Calculations with PET-OMat-S in UPET gave the Poisson's ratio, elastic constant C11, longitudinal speed of sound and transverse speed of sound shown here. The table contains 8 crystals of space group I4/mmm.

<table>
<tr><th>crystal</th><th>Poisson's ratio</th><th>C11 (GPa)</th><th>longitudinal speed of sound (km/s)</th><th>transverse speed of sound (km/s)</th></tr>
<tr><td>Ag5Au4</td><td>0.40</td><td>145.8</td><td>3.17</td><td>1.282</td></tr>
<tr><td>Ta8Pt</td><td>0.37</td><td>272.3</td><td>4.04</td><td>1.841</td></tr>
<tr><td>FeCo4Ni4</td><td>0.29</td><td>332.7</td><td>5.77</td><td>3.111</td></tr>
<tr><td>Al2FeNi5</td><td>0.30</td><td>276.8</td><td>6.02</td><td>3.204</td></tr>
<tr><td>ZrMo2CN2</td><td>0.33</td><td>368.2</td><td>6.99</td><td>3.541</td></tr>
<tr><td>TiNb2CN2</td><td>0.26</td><td>500.0</td><td>8.05</td><td>4.572</td></tr>
<tr><td>Ti2NiSi6</td><td>0.23</td><td>204.7</td><td>7.85</td><td>4.652</td></tr>
<tr><td>Ti2NbCN2</td><td>0.26</td><td>474.2</td><td>8.81</td><td>5.003</td></tr>
</table>

- The elastic constant C11 and the longitudinal speed of sound tend to rise together. Where the elastic constant C11 is higher, the longitudinal speed of sound is mostly higher too.
- FeCo4Ni4 and Ti2NiSi6 form an exception. The elastic constant C11 of FeCo4Ni4 is 332.7 GPa, against 204.7 GPa for Ti2NiSi6. The longitudinal speed of sound of FeCo4Ni4 is 5.77 km/s, which is lower than the 7.85 km/s of Ti2NiSi6.
- For the 3 crystals that contain carbon, the elastic constant C11 averages 447.5 GPa. For all others it averages 246.5 GPa.